Calculations with rSCAN in VASP 6.6.1 were carried out for 11 crystals that contain tantalum. The table gives the resulting densities of states near the Fermi level. Prior to these calculations, all structures were relaxed with PBE. The mean atomic mass listed in the table is not a result of the calculations but follows directly from the chemical formula.

| crystal | structure | DOS within 0.2 eV of the Fermi level (states/eV per atom) | mean atomic mass (u) |
|---|---|---|---|
| TiTaIr4 | F-43m | 1.292 | 166 |
| TaRu2 | cubic Laves | 1.186 | 128 |
| TaNbV | Imma | 0.905 | 108 |
| Ta2Se5 | Cmmm | 0.575 | 108 |
| TaNbSe3 | P2_1/m | 0.397 | 102 |
| TaN | wurtzite | 0.192 | 97 |
| Ta3NbAl4 | I4/mmm | 0.387 | 93 |
| TaNbCo6 | P-6m2 | 0.862 | 78 |
| Ta2S5 | Cmmm | 0.490 | 75 |
| TaNbB2 | R-3m | 0.180 | 74 |
| TaWO4 | Cmmm | 0.482 | 71 |

Crystals with a higher density of states near the Fermi level tend to have a higher mean atomic mass as well, although the relation is not strict. One departure from the trend concerns TaNbCo6 and TaNbSe3. With a density of states near the Fermi level of 0.862 states/eV per atom, TaNbCo6 lies above TaNbSe3 at 0.397 states/eV per atom, but its mean atomic mass, 78 u, is lower than that of TaNbSe3, 102 u. The tendency likewise fails for Ta2S5 relative to TaN. With values of 0.490 states/eV per atom and 0.192 states/eV per atom, the density of states near the Fermi level of Ta2S5 is higher, whereas its mean atomic mass (75 u) is lower than that of TaN (97 u). No crystal in the table exceeds the density of states near the Fermi level of TiTaIr4, which is 1.292 states/eV per atom, and none falls below that of TaNbB2, which is 0.180 states/eV per atom.